### Crystals that contain chlorine: calculated mean nearest-neighbour distance and effective electron mass

The table below lists the mean nearest-neighbour distance and effective electron mass of 11 crystals that contain chlorine, calculated with PBE+D3 in CP2K.

```
crystal               mean nearest-neighbour distance (Å)  electron mass (mₑ)
Hg3Bi2S2Cl8 (C2/m)                                 2.6190               1.421
Mg3Bi2S2Cl8 (C2/m)                                 2.6153               0.947
Cd3Bi2S2Cl8 (C2/m)                                 2.6289               0.814
Li2AuCl3 (P-3m1)                                   2.5950               0.503
InAuCl4 (C2/m)                                     2.5778               0.489
MgZnCl4 (C2/m)                                     2.4904               0.468
MgCdCl4 (C2/m)                                     2.5735               0.418
CsRb3Br2Cl2 (I4/mmm)                               3.4681               0.413
Li4ZnCdCl8 (F-43m)                                 2.4262               0.405
Cs2GeSnBrCl5 (Pmmm)                                2.9398               0.154
Cs2GeSnBr3Cl3 (Pmmm)                               2.9758               0.133
```

No clear trend connects the mean nearest-neighbour distance with the effective electron mass among these crystals. The mean nearest-neighbour distance ranges from 2.4262 Å for Li4ZnCdCl8 to 3.4681 Å for CsRb3Br2Cl2. Hg3Bi2S2Cl8 and Li2AuCl3 have nearly the same mean nearest-neighbour distance, 2.6190 Å and 2.5950 Å, but clearly different values of effective electron mass, 1.421 mₑ and 0.503 mₑ.